For this exercise I calculated the band gaps of 11 crystals of space group P1 with LDA, running SIESTA 5.4.2, and collected the results in the table below. The crystal structures come from an earlier relaxation with PBE. The formula alone fixes the mean atomic mass, so this column does not depend on the calculations.

```
crystal       mean atomic mass (u)  band gap (eV)
Na2Li2B2O5                    14.7            3.9
Na7LiB4O10                    16.9            3.5
Si3GeN4O2                     24.5            4.1
TiSi2GeN4O2                   26.5            2.4
YAl6InO12                     27.9            3.3
ScAlGa6O12                    34.1            2.3
Zn4SiGe3N8                    38.7            2.0
Be2SiGeAs2P2                  41.3            0.0
Al4Sb2AsP                     57.2            0.6
Ga4Sb2AsP                     78.5            0.0
AlGaBiP                       84.2            0.0
```

I split the table into the 4 crystals that contain phosphorus and the remaining ones. Their mean band gaps are 0.1 eV and 3.1 eV. I see a tendency for band gap and mean atomic mass to move in opposite directions, with some exceptions. Among the exceptions I count Si3GeN4O2 and Na2Li2B2O5. Here the crystal with the larger band gap, Si3GeN4O2 (4.1 eV against 3.9 eV), has the higher mean atomic mass (24.5 u against 14.7 u).

Band gaps calculated with LDA are usually smaller than measured ones.